# Results for crystals that contain germanium: density and minimum optical phonon frequency

For 13 crystals that contain germanium, the density and minimum optical phonon frequency were calculated in LAMMPS at the Tersoff level and are listed in the table.

```
crystal,density (g/cm³),min. optical phonon at Γ (cm⁻¹)
SiGe5 (I-4m2),4.9,128
SiGe5 (Imm2),4.9,134
SiGe3 (R3m),4.7,120
SiGe (P2_1/m),3.9,126
SiGe (Ama2),3.9,126
Si3Ge2 (C2/m),3.6,102
Si2Ge (Imm2),3.4,153
Si2Ge (I-4m2),3.4,150
Si2Ge (C2/m),3.4,153
Si2Ge (P-3m1),3.4,113
Si5Ge (Pmma),2.9,88
Si5Ge (Imm2),2.9,169
Si7Ge (Cm),2.7,143
```

The highest minimum optical phonon frequency in the table belongs to Si5Ge (Imm2) (169 cm⁻¹), the lowest to Si5Ge (Pmma) (88 cm⁻¹). The minimum optical phonon frequency and the density show no clear relation in this table. With a minimum optical phonon frequency of 128 cm⁻¹ for SiGe5 (I-4m2) and 126 cm⁻¹ for SiGe (Ama2), the two are close in minimum optical phonon frequency, yet their densities differ clearly: 4.9 g/cm³ against 3.9 g/cm³.